Below are 15 crystals of space group I4/mmm that contain sulfur with their Young's modulus, density and transverse speed of sound. The values come from PBEsol calculations in VASP.

\begin{tabular}{lrrr}
\hline
crystal & Young's modulus (GPa) & density (g/cm³) & transverse speed of sound (km/s) \\
\hline
Pb4TeSe2S & 72.51 & 8.171 & 1.87 \\
SnPb2S3 & 82.67 & 6.965 & 2.16 \\
CdPb3Se2S2 & 74.71 & 7.743 & 1.93 \\
Ba2HfSe2S2 & 78.09 & 5.764 & 2.30 \\
SnPb2SeS2 & 78.68 & 7.248 & 2.06 \\
Pb5Se4S & 77.52 & 8.239 & 1.93 \\
Pb5Se3S2 & 78.80 & 8.115 & 1.96 \\
BaCu2S2 & 91.90 & 5.965 & 2.43 \\
TlCu2S2 & 56.22 & 7.183 & 1.73 \\
TlNi2S2 & 54.35 & 7.396 & 1.66 \\
W2S5O & 117.72 & 4.982 & 2.98 \\
Cd3PbSe2S2 & 82.83 & 7.062 & 2.12 \\
SnPb4Se2S3 & 77.76 & 7.552 & 2.01 \\
Sn4PbS5 & 81.40 & 5.817 & 2.34 \\
Pb3SeS2 & 80.92 & 7.950 & 2.00 \\
\hline
\end{tabular}

Of all the entries, W2S5O has the highest transverse speed of sound, at 2.98 km/s. The lowest is that of TlNi2S2, at 1.66 km/s. On the whole, the Young's modulus is higher where the transverse speed of sound is higher. Compare Ba2HfSe2S2 with Pb3SeS2: the transverse speed of sound is 2.30 km/s and 2.00 km/s respectively, so Ba2HfSe2S2 has the higher transverse speed of sound, yet its Young's modulus is lower (78.09 GPa against 80.92 GPa). Whether each of these crystals can be made is not something such calculations reveal, and some are known only on paper.